The table lists the density of states near the Fermi level, work function and surface energy of 6 films with (010) faces, calculated with PBEsol in GPAW.

| crystal | crystal structure | film | DOS within 0.2 eV of the Fermi level (states/eV per atom) | work function (eV) | surface energy (J/m²) |
|---|---|---|---|---|---|
| Ti2TaMo3(010) | Cmmm | 4.6 Å | 1.4 | 4.7 | 2.6 |
| MnW(010) | Cmm2 | 4.2 Å | 1.3 | 4.8 | 3.2 |
| TiAl4Ni(010) | Amm2 | 3.9 Å | 0.6 | 4.3 | 1.6 |
| Al3NiRu2(010) | Cmmm | 6.2 Å | 0.6 | 4.9 | 2.4 |
| CoB(010) | Cmcm | 14.3 Å | 0.5 | 5.2 | 2.9 |
| MgAl5(010) | C2/m | 7.3 Å | 0.5 | 3.9 | 1.0 |

In most pairs of crystals, the one with the larger work function also has the higher surface energy. Al3NiRu2(010) and Ti2TaMo3(010) go against this tendency: Al3NiRu2(010) has the larger work function (4.9 eV against 4.7 eV), yet its surface energy is lower (2.4 J/m² against 2.6 J/m²). The 3 crystals that contain aluminium have a mean surface energy of 1.7 J/m², the others one of 2.9 J/m². Of all entries, MnW(010) reaches the highest surface energy (3.2 J/m²), while MgAl5(010) stays at the lowest (1.0 J/m²).